### Calculated density of states near the Fermi level, net spin moment per atom and Fermi velocity for crystals that contain iron

Listed are 11 crystals that contain iron with their density of states near the Fermi level, net spin moment per atom and Fermi velocity, as calculated with WC in FLEUR. Before the calculations, each structure was relaxed with PBE. The mean atomic mass is not a calculated result but follows from the formula.

```
crystal             DOS within 0.2 eV of the Fermi level (states/eV per atom)  mean atomic mass (u)  net moment per atom (μB)  mean Fermi velocity (×10⁵ m/s)
FePt3 (Cu3Au type)                                                      1.105                   160                     1.044                            2.97
FePt (CsCl type)                                                        1.398                   125                     1.721                            3.12
FePd3 (Cu3Au type)                                                      0.847                    94                     1.067                            2.81
FeAg (R-3m)                                                             0.926                    82                     1.420                            3.81
FeCoPd (P3m1)                                                           1.184                    74                     1.603                            2.46
VFe2Sn (Heusler)                                                        1.066                    70                     0.228                            1.45
FeGe (NiAs type)                                                        0.532                    64                     0.806                            3.17
Fe3Ge (Cu3Au type)                                                      0.753                    60                     1.583                            2.48
Fe2CoNi (R3m)                                                           1.199                    57                     1.832                            2.29
FeNi (CsCl type)                                                        1.619                    57                     1.757                            2.65
Fe3Ni (Cu3Au type)                                                      1.317                    57                     2.030                            2.70
```

The net spin moment per atom ranges from 0.228 μB for VFe2Sn to 2.030 μB for Fe3Ni. A larger net spin moment per atom generally goes with a higher density of states near the Fermi level in this set. An exception: the net spin moment per atom of Fe3Ge is larger than that of FePt3 (1.583 μB against 1.044 μB), whereas its density of states near the Fermi level is lower (0.753 states/eV per atom against 1.105 states/eV per atom). The mean net spin moment per atom is 1.873 μB for the 3 crystals that contain nickel and 1.184 μB for the remainder.